This table gives the volume per atom and density of states near the Fermi level of 13 crystals of space group P3m1. The values come from PBE+D3(BJ) calculations run in CP2K 2026.2. Unlike the other columns, the mean atomic mass is fixed by the formula.

<table>
<tr><th>crystal</th><th>volume per atom (Å³)</th><th>mean atomic mass (u)</th><th>DOS within 0.2 eV of the Fermi level (states/eV per atom)</th></tr>
<tr><td>In4Sb3N</td><td>30.209</td><td>104.82</td><td>0.22</td></tr>
<tr><td>Ge3Pb</td><td>27.566</td><td>106.27</td><td>0.17</td></tr>
<tr><td>GaSb2AsP2</td><td>27.414</td><td>75.02</td><td>0.25</td></tr>
<tr><td>GaSbP2</td><td>24.231</td><td>63.36</td><td>0.36</td></tr>
<tr><td>In2BAs3</td><td>23.608</td><td>77.54</td><td>0.07</td></tr>
<tr><td>GePb3C2</td><td>22.850</td><td>119.71</td><td>0.23</td></tr>
<tr><td>Cu2PI</td><td>21.645</td><td>71.24</td><td>0.65</td></tr>
<tr><td>CdCuS2</td><td>20.889</td><td>60.02</td><td>0.55</td></tr>
<tr><td>SnGeSiC</td><td>18.611</td><td>57.86</td><td>0.05</td></tr>
<tr><td>Cu2AsCl</td><td>18.198</td><td>59.37</td><td>0.27</td></tr>
<tr><td>Al3CuAg</td><td>15.894</td><td>50.47</td><td>0.29</td></tr>
<tr><td>InCuO2</td><td>14.143</td><td>52.59</td><td>0.44</td></tr>
<tr><td>Al2GaAsN2</td><td>13.740</td><td>37.77</td><td>0.20</td></tr>
</table>

- Among these crystals, the volume per atom is largest for In4Sb3N (30.209 Å³). It is smallest for Al2GaAsN2 (13.740 Å³).
- Crystals with a larger volume per atom mostly have a higher mean atomic mass as well. This is a tendency, and exceptions occur.
- GaSb2AsP2 and GePb3C2 form an exception. The volume per atom of GaSb2AsP2 is 27.414 Å³, against 22.850 Å³ for GePb3C2. The mean atomic mass of GaSb2AsP2 is 75.02 u, which is lower than the 119.71 u of GePb3C2.
- Split the table by whether the crystals contain antimony. The 3 that do have a mean volume per atom of 27.285 Å³. The others average 19.714 Å³.